### Table of mean nearest-neighbour distance and surface energy for films that contain scandium

This table gives mean nearest-neighbour distance and surface energy for 12 films that contain scandium. None of these values are measured. They come from MACE-MPA-0 calculations carried out in MACE.

| crystal | crystal structure | film | mean nearest-neighbour distance (Å) | surface energy (J/m²) |
|---|---|---|---|---|
| Sc2Al(10-10) | P6_3/mmc | 4.2 Å | 2.89 | 1.34 |
| ScAl2InN4(110) | Imma | 8.7 Å | 2.07 | 0.85 |
| Sc2AlGaN4(110) | P4/mmm | 4.3 Å | 2.06 | 0.89 |
| ScAu2(100) | I4/mmm | 3.5 Å | 2.72 | 1.23 |
| ScGaO3(100) | C2/m | 12.5 Å | 1.90 | 0.54 |
| Sc2O3(10-11) | R-3c | 4.4 Å | 2.00 | 1.33 |
| ScInN2(010) | Cm | 7.1 Å | 2.07 | 1.34 |
| Sc4InN5(100) | C2/m | 4.6 Å | 2.03 | 2.67 |
| YSc4N5(001) | I4/m | 9.1 Å | 2.20 | 1.24 |
| ScNb2VB4(010) | Amm2 | 5.0 Å | 2.03 | 2.81 |
| ScIn3(111) | Cu3Au type | 12.9 Å | 3.13 | 0.61 |
| YSc2N3(10-10) | P-3m1 | 5.6 Å | 2.04 | 2.33 |

The surface energy ranges from 0.54 J/m² for ScGaO3(100) to 2.81 J/m² for ScNb2VB4(010). In this table there is no clear relation between the surface energy and the mean nearest-neighbour distance. Compare Sc2Al(10-10) and Sc2O3(10-11). Their surface energies are almost equal, 1.34 J/m² and 1.33 J/m², while the mean nearest-neighbour distance is 2.89 Å for Sc2Al(10-10) and 2.00 Å for Sc2O3(10-11).